# Crystals that contain iodine: density, Debye temperature and longitudinal speed of sound

This table covers 9 crystals that contain iodine. It gives their density, Debye temperature and longitudinal speed of sound, calculated with SevenNet-0. The program was SevenNet 0.13.0.

\begin{tabular}{lrrrr}
\hline
crystal & structure & density (g/cm³) & elastic Debye temperature (K) & longitudinal speed of sound (km/s) \\
\hline
FeAsI & Pmn2\_1 & 7.350 & 308 & 4.918 \\
Bi4IBr3O4 & Pm & 7.287 & 127 & 2.066 \\
FePI & Pmn2\_1 & 6.493 & 289 & 4.511 \\
CsCdI3 & cubic perovskite & 4.716 & 126 & 2.590 \\
Sr2I2O & Cmmm & 4.681 & 161 & 3.044 \\
Cu4ICl3 & P-43m & 4.653 & 178 & 3.800 \\
Cs2LiLaI6 & Fm-3m & 4.201 & 103 & 2.171 \\
RbLi2BiI6 & Fm-3m & 3.340 & 116 & 2.943 \\
CsRb3I2Br2 & I4/mmm & 3.310 & 84 & 2.143 \\
\hline
\end{tabular}

In most cases a higher density goes with a higher Debye temperature. This is a tendency, not a law. Compare Bi4IBr3O4 and Cu4ICl3. The density of Bi4IBr3O4 is higher: 7.287 g/cm³ against 4.653 g/cm³. But its Debye temperature is lower: 127 K against 178 K. FeAsI has the highest density in the table, 7.350 g/cm³. CsRb3I2Br2 has the lowest density, 3.310 g/cm³. A close density does not imply a close Debye temperature. For FeAsI the values are 7.350 g/cm³ and 308 K. For Bi4IBr3O4 they are 7.287 g/cm³ and 127 K. The mean density is 4.076 g/cm³ for the 3 crystals that contain caesium, and 5.634 g/cm³ for the rest.